The following table contains calculated density, volume per atom and lattice parameter c for 10 crystals with the wurtzite structure. The calculations used MACE-MPA-0 as implemented in MACE. The mean atomic mass given in the table derives from the formula alone.

<table>
<tr><th>crystal</th><th>density (g/cm³)</th><th>mean atomic mass (u)</th><th>volume per atom (Å³)</th><th>c (Å)</th></tr>
<tr><td>ZnO</td><td>5.4</td><td>40.69</td><td>12.416</td><td>5.3188</td></tr>
<tr><td>GeC</td><td>5.7</td><td>42.32</td><td>12.420</td><td>5.3893</td></tr>
<tr><td>ZnS</td><td>4.0</td><td>48.72</td><td>20.273</td><td>6.3113</td></tr>
<tr><td>SiGe</td><td>3.8</td><td>50.36</td><td>21.871</td><td>6.5120</td></tr>
<tr><td>ZnSe</td><td>5.0</td><td>72.18</td><td>23.809</td><td>6.6500</td></tr>
<tr><td>SiSn</td><td>4.5</td><td>73.40</td><td>27.373</td><td>6.9606</td></tr>
<tr><td>CuI</td><td>5.6</td><td>95.22</td><td>28.182</td><td>7.0811</td></tr>
<tr><td>ZnTe</td><td>5.4</td><td>96.49</td><td>29.920</td><td>7.1710</td></tr>
<tr><td>AgTe</td><td>6.0</td><td>117.73</td><td>32.427</td><td>7.6939</td></tr>
<tr><td>HgTe</td><td>7.3</td><td>164.09</td><td>37.085</td><td>7.7465</td></tr>
</table>

Without exception, the crystals stand in the same order whether arranged by mean atomic mass or by volume per atom.